For 8 crystals of space group P6_3/mmc, the table gives the density of states near the Fermi level, elastic constant C12, elastic constant C44 and Young's modulus as calculated with PBE in VASP.

```
crystal  DOS within 0.2 eV of the Fermi level (states/eV per atom)  C12 (GPa)  C44 (GPa)  Young's modulus (GPa)
Na2LiSn                                                      0.744         17        9.4                     20
Sn                                                           0.055         24       17.4                     53
MgGa2P2                                                      0.062         37       33.1                    104
Si                                                           0.428         49       49.0                    151
TiAs                                                         0.470         75      114.4                    179
Nb2BP                                                        0.294        120      199.9                    341
VCoP2                                                        0.592        122      145.5                    238
TiMoN2                                                       0.607        176      213.8                    504
```

Of all the crystals listed, TiMoN2 has the highest Young's modulus (504 GPa) and Na2LiSn the lowest (20 GPa). If the table is sorted by Young's modulus, the elastic constant C44 column ends up sorted as well, in the same direction.